Calculated Poisson's ratio and band gap for crystals that contain oxygen

The table lists 7 crystals that contain oxygen with their Poisson's ratio and band gap. All values were calculated with PBEsol in VASP 6.6.1.

\begin{tabular}{lrrr}
\hline
crystal & structure & Poisson's ratio & band gap (eV) \\
\hline
Ba2TiSiO6 & Fm-3m & 0.23 & 2.34 \\
Ba2ZrO4 & I4/mmm & 0.29 & 3.04 \\
Rb3VO8 & I-42m & 0.30 & 1.11 \\
SnSiO4 & I4\_1/a & 0.34 & 2.07 \\
IrO2 & rutile & 0.35 & 0.00 \\
ZnCd3O4 & Pm-3m & 0.35 & 0.00 \\
CaZn2CdO4 & Amm2 & 0.42 & 0.80 \\
\hline
\end{tabular}

Here Poisson's ratio and band gap mostly move in opposite directions. A higher Poisson's ratio usually comes with a smaller band gap. Compare CaZn2CdO4 and IrO2. CaZn2CdO4 has the higher Poisson's ratio, 0.42 against 0.35. But its band gap, 0.80 eV, is larger than the 0.00 eV of IrO2.